# Table of density of states near the Fermi level and defect formation energy for silicon vacancies in crystals that contain silicon

Calculated data: density of states near the Fermi level and defect formation energy of 11 silicon vacancies in crystals that contain silicon. Method: PBE. Program: VASP.

| crystal | crystal structure | defect | DOS within 0.4 eV of the Fermi level (states/eV per atom) | defect formation energy (eV) |
|---|---|---|---|---|
| Si2Ge5Sn | P3m1 | Si vacancy (next to 1 Ge and 3 Sn), cell of 31 atoms | 0.177 | 1.12 |
| ZnIr2Si2 | P-3m1 | Si vacancy, cell of 29 atoms | 0.354 | 1.90 |
| SiGePbC | R3m | Si vacancy, cell of 27 atoms | 0.294 | 0.85 |
| Co2PtSi6 | Immm | Si vacancy (9-fold site), cell of 35 atoms | 0.351 | 1.47 |
| Co2Ni2Si7Ge | Fmm2 | Si vacancy (site 3 of 5), cell of 23 atoms | 0.340 | 1.95 |
| ScNbSi2 | Pmc2_1 | Si vacancy (next to 3 Nb, 4 Sc and 2 Si), cell of 31 atoms | 0.475 | 2.48 |
| TaSiC2 | P3m1 | Si vacancy (site 1 of 3), cell of 35 atoms | 0.325 | 3.32 |
| TiNiSi2 | P4/mmm | Si vacancy, cell of 31 atoms | 0.528 | 0.68 |
| Si2GeC | Pmc2_1 | Si vacancy (site 2 of 2), cell of 31 atoms | 0.132 | 1.19 |
| NiPd2PtSi4 | Pm | Si vacancy (site 3 of 4), cell of 31 atoms | 0.284 | 1.12 |
| HgSiSeC | – | Si vacancy, sheet, cell of 35 atoms | 0.351 | 0.14 |

Density of states near the Fermi level ranges from 0.132 states/eV per atom for the Si vacancy in Si2GeC to 0.528 states/eV per atom for the Si vacancy in TiNiSi2. Defect formation energy says little about density of states near the Fermi level in this set. No clear pattern shows. The 4 crystals that contain germanium have a mean density of states near the Fermi level of 0.236 states/eV per atom. The others have a mean density of states near the Fermi level of 0.381 states/eV per atom.

Neutral defects only. Atoms added or removed come from or go to the pure elements.